A table of mean nearest-neighbour distance and minimum direct gap for crystals that contain hafnium

In the following table, 15 crystals that contain hafnium are compared by their mean nearest-neighbour distance and minimum direct gap, each value calculated with LDA in GPAW.

| crystal | structure | mean nearest-neighbour distance (Å) | minimum direct gap (eV) |
|---|---|---|---|
| MgHf2ZnO6 | R3 | 2.0135 | 4.6 |
| HfSiN2O | Cc | 1.7199 | 3.6 |
| Hf3TiO8 | I-42m | 1.9617 | 3.6 |
| Ba2HfO4 | I4/mmm | 2.2210 | 3.5 |
| HfPbO3 | R3m | 2.0874 | 3.0 |
| Sr2HfTiO6 | Amm2 | 2.0541 | 2.9 |
| NaLaHf2O6 | Fm-3m | 2.1903 | 2.8 |
| Hf3TiO8 | Immm | 1.9948 | 2.7 |
| Ba2HfTiO6 | Fm-3m | 2.1533 | 2.4 |
| Hf3TiO8 | P-4m2 | 2.0120 | 2.3 |
| HfPtSn | half-Heusler | 2.7085 | 1.9 |
| HfS2 | P6_3mc | 2.5120 | 1.7 |
| HfSnSe2S2 | P3m1 | 2.5788 | 1.2 |
| Hf3Se2S4 | P-3m1 | 2.5381 | 1.2 |
| HfS3 | P2_1/m | 2.3243 | 0.9 |

The mean nearest-neighbour distance spans from 1.7199 Å for HfSiN2O up to 2.7085 Å for HfPtSn. A tendency can be seen for the mean nearest-neighbour distance to be smaller in crystals whose minimum direct gap is larger.

Against this trend, Ba2HfO4 has a larger minimum direct gap than Hf3TiO8 (P-4m2) (3.5 eV and 2.3 eV), but a mean nearest-neighbour distance that is larger, 2.2210 Å as opposed to 2.0120 Å. Likewise, HfPtSn has a larger minimum direct gap than HfS3 (1.9 eV versus 0.9 eV), while its mean nearest-neighbour distance is larger, with 2.7085 Å for HfPtSn against 2.3243 Å for HfS3.